### Maximum zone-centre phonon frequency without LO shift, lattice parameter a and minimum optical phonon frequency of crystals of the ReO3 type

Below are 11 crystals of the ReO3 type. For each one, the table shows the maximum zone-centre phonon frequency without LO shift, lattice parameter a and minimum optical phonon frequency that come out of our PET-MAD-S 1.6 calculations in UPET.

| crystal | max. phonon at Γ, no LO shift (cm⁻¹) | a (Å) | min. optical phonon at Γ (cm⁻¹) |
|---|---|---|---|
| ReO3 | 703.4 | 3.75 | 346.9 |
| TcO3 | 632.6 | 3.73 | 278.4 |
| AlF3 | 668.0 | 3.60 | 207.6 |
| ScF3 | 461.6 | 4.03 | 136.6 |
| InF3 | 560.0 | 4.13 | 119.1 |
| Cu3N | 679.6 | 3.77 | 89.5 |
| WS3 | 356.0 | 4.66 | −54.1 |
| WSe3 | 233.4 | 4.89 | −75.7 |
| WO3 | 552.5 | 3.80 | −252.9 |
| SbF3 | 130.8 | 4.40 | −277.5 |
| MoO3 | 525.6 | 3.79 | −342.9 |

Of all these crystals, AlF3 shows the smallest lattice parameter a at 3.60 Å, while WSe3 reaches 4.89 Å, the largest lattice parameter a here. Maximum zone-centre phonon frequency without LO shift and lattice parameter a tend to pull in opposite directions here: a higher maximum zone-centre phonon frequency without LO shift usually comes with a smaller lattice parameter a. Not every pair follows it. ReO3 has a maximum zone-centre phonon frequency without LO shift of 703.4 cm⁻¹ and AlF3 one of 668.0 cm⁻¹, but the lattice parameter a of ReO3 is 3.75 Å, which is larger than the 3.60 Å of AlF3. In the series WO3 3.80 Å, WS3 4.66 Å, WSe3 4.89 Å, one element moves down its group, and the lattice parameter a climbs at every step. Here we follow the usual convention: the table gives imaginary phonon frequencies as negative values. Where one appears, the structure is not stable in this form.